For 11 crystals of two elements we have calculated the minimum direct gaps with PBEsol, using Quantum ESPRESSO, and the results are collected in the following table. Before these calculations were made, the crystal structures had been relaxed with a different method, PBE. The mean atomic mass in the table is not a result of the calculations but follows directly from the formula.

| crystal | structure | mean atomic mass (u) | minimum direct gap (eV) |
|---|---|---|---|
| PbSe | rock salt | 143.1 | 0.4 |
| CsI | CsCl type | 129.9 | 3.6 |
| Ta2O5 | Pbam | 63.1 | 2.9 |
| SiGe | P3m1 | 50.4 | 0.4 |
| GaN | wurtzite | 41.9 | 1.7 |
| ZnO | wurtzite | 40.7 | 0.6 |
| FeP2 | Pnnm | 39.3 | 0.6 |
| Nb2O5 | C2/m | 38.0 | 3.0 |
| AlN | wurtzite | 20.5 | 4.0 |
| Si3N4 | P31c | 20.0 | 4.6 |
| BN | wurtzite | 12.4 | 8.1 |

Along BN 8.1 eV, AlN 4.0 eV, GaN 1.7 eV, where only one element changes and it descends its group, the minimum direct gap decreases at every step. In most cases, a crystal with a higher mean atomic mass has a smaller minimum direct gap, though this should be read as a tendency rather than a strict rule. Looking closely, CsI and FeP2 do not fit the pattern. The mean atomic mass is 129.9 u for CsI and 39.3 u for FeP2, while the minimum direct gap is 3.6 eV for CsI and 0.6 eV for FeP2, so the minimum direct gap of CsI is larger. We see the same kind of departure in Ta2O5 and ZnO. Of the two, Ta2O5 has the higher mean atomic mass, with 63.1 u against 40.7 u for ZnO, and yet the minimum direct gap of Ta2O5, 2.9 eV, is larger than that of ZnO, 0.6 eV. Averaging over the 4 crystals that contain nitrogen, we obtain a minimum direct gap of 4.6 eV, whereas the rest of the table gives 1.6 eV.